Calculations with LDA in FLEUR supplied the effective electron mass and effective hole mass for the 11 crystals that contain germanium listed here. The atomic positions and cell shapes come from a prior relaxation at the rev-vdW-DF2 level. The mean atomic mass is included for reference. It depends only on the formula and not on any calculation.

```
crystal	electron mass (mₑ)	hole mass (mₑ)	mean atomic mass (u)
GeBi4Te7 (P-3m1)	0.1	0.082	150.15
GeS (Pnma)	0.3	0.437	52.34
ZrGeCl6 (P-31m)	2.2	0.861	47.07
GePbO2 (P4mm)	0.3	1.295	77.96
Ge3SnSe4 (Pm)	0.2	0.355	81.56
Sc2Ge2Se5 (P-3m1)	0.2	0.774	70.00
Ge4Se3S (Pm)	0.2	0.566	69.94
Sc2Ge2S5 (P-3m1)	0.4	0.601	43.94
Ge3SnTeSeS2 (Pm)	0.3	0.589	75.91
Sc2Ge2Te5 (P-3m1)	0.5	0.736	97.02
Ge3SnSe2S2 (Pm)	0.2	0.399	69.83
```

Of all the entries, GePbO2 shows the largest effective hole mass and GeBi4Te7 the smallest: 1.295 mₑ against 0.082 mₑ. There is a general tendency for the effective electron mass to be larger where the effective hole mass is larger. One departure from the rule concerns Sc2Ge2Se5 and GeS. Although Sc2Ge2Se5 has the larger effective hole mass (0.774 mₑ, compared with 0.437 mₑ), its effective electron mass of 0.2 mₑ is smaller than the 0.3 mₑ of GeS.